## Defect formation energy and density of states near the Fermi level of point defects in crystals that contain nitrogen: Calculated Values

This table covers 18 point defects in crystals that contain nitrogen. Their defect formation energy and density of states near the Fermi level come from PBEsol calculations run in VASP.

| crystal | crystal structure | defect | defect formation energy (eV) | DOS within 0.4 eV of the Fermi level (states/eV per atom) |
|---|---|---|---|---|
| ZrNb2CN2 | I4/mmm | N-on-C antisite, cell of 30 atoms | −1.707 | 0.411 |
| ZrN | rock salt | O interstitial, cell of 33 atoms | −0.191 | 0.321 |
| TaNb2N3 | P-6m2 | Ta-on-Nb antisite, cell of 24 atoms | 0.028 | 0.104 |
| Ga2PN | R3m | Li interstitial, cell of 29 atoms | 0.250 | 0.090 |
| Ti8N5 | P-4m2 | N vacancy (site 3 of 4), cell of 25 atoms | 0.270 | 0.619 |
| FeN | I-4m2 | H interstitial, +2.4% biaxial strain in the (001) plane, cell of 33 atoms | 0.344 | 0.501 |
| TaMo3N4 | P-6m2 | Mo-on-Ta antisite, cell of 32 atoms | 1.053 | 0.364 |
| AlGa3PN3 | P3m1 | Al vacancy, cell of 31 atoms | 1.119 | 0.091 |
| HfNb2CN2 | P-3m1 | Nb-on-Hf antisite, cell of 24 atoms | 1.539 | 0.379 |
| Zr2Hf2TiN5 | C2/m | Hf vacancy, cell of 29 atoms | 3.008 | 0.274 |
| Ta4CN | P-3m1 | C vacancy, cell of 23 atoms | 3.053 | 0.465 |
| HfTi2N3 | P-3m1 | N vacancy (next to 3 Hf and 3 Ti), cell of 23 atoms | 3.346 | 0.402 |
| Zr3HfN4 | R-3m | Hf vacancy, cell of 31 atoms | 3.391 | 0.284 |
| ZrHf3N4 | Pm-3m | N vacancy (next to 4 Hf and 2 Zr), cell of 31 atoms | 3.516 | 0.329 |
| Hf2Ti2CN3 | R3m | Hf vacancy (next to 6 N), cell of 31 atoms | 3.602 | 0.296 |
| Ti7NbN8 | C2/m | Ti vacancy (site 2 of 4), cell of 31 atoms | 3.722 | 0.379 |
| ZrTi4N5 | R-3m | B interstitial, cell of 41 atoms | 4.699 | 0.383 |
| ScN | rock salt | N interstitial, cell of 55 atoms | 7.632 | 0.086 |

The defect formation energy does not follow the density of states near the Fermi level in any clear way here. The highest defect formation energy in the table belongs to the N interstitial in ScN, at 7.632 eV, and the lowest to the N-on-C antisite in ZrNb2CN2, at −1.707 eV. The defects carry no charge, and the energies assume exchange of atoms with the pure elements.